The 17 gold-doped crystals in the table below were calculated with PBEsol in VASP, and for each we give the maximum gap near the Fermi level and maximum atomic spin moment.

```
crystal    crystal structure                      defect  max. gap near the Fermi level (eV)  max. spin moment of an atom (μB)
BeO                 P4_2/mnm  Au-doped, cell of 64 atoms                                3.69                              0.46
BeF2                  P6_222  Au-doped, cell of 27 atoms                                2.77                              0.62
MgF2                P4_2/mnm  Au-doped, cell of 24 atoms                                2.27                              0.64
Y2O3                    Ia-3  Au-doped, cell of 40 atoms                                1.89                              0.82
MgSe             zinc blende  Au-doped, cell of 54 atoms                                1.78                              0.24
MgCdCl4                  I-4  Au-doped, cell of 30 atoms                                1.72                              0.41
TiZnO3                   R3c  Au-doped, cell of 40 atoms                                1.61                              0.46
ZnN2O6                  Pa-3  Au-doped, cell of 36 atoms                                1.50                              0.51
MgCdSn2O6                 R3  Au-doped, cell of 40 atoms                                0.92                              0.51
MnGeO3                   R-3  Au-doped, cell of 40 atoms                                0.86                              4.37
Mg5ZnO6                 Amm2  Au-doped, cell of 48 atoms                                0.76                              0.42
Mg3Zn2O5                C2/m  Au-doped, cell of 30 atoms                                0.76                              0.46
MgMnO3                   R-3  Au-doped, cell of 40 atoms                                0.68                              2.66
MnNiHO3               Cmc2_1  Au-doped, cell of 24 atoms                                0.47                              3.50
MgAlInO4                 R3m  Au-doped, cell of 28 atoms                                0.35                              0.46
HfTiNi2O6                 R3  Au-doped, cell of 40 atoms                                0.33                              1.52
Mg2ZnO3                P-3m1  Au-doped, cell of 24 atoms                                0.29                              0.49
```

The maximum gap near the Fermi level ranges from 0.29 eV for Au-doped Mg2ZnO3 to 3.69 eV for Au-doped BeO. Comparing the maximum atomic spin moment with the maximum gap near the Fermi level, no clear trend emerges across these crystals. Averaged over the 13 crystals that contain oxygen, the maximum gap near the Fermi level is 1.09 eV. For the remaining crystals it is 2.13 eV.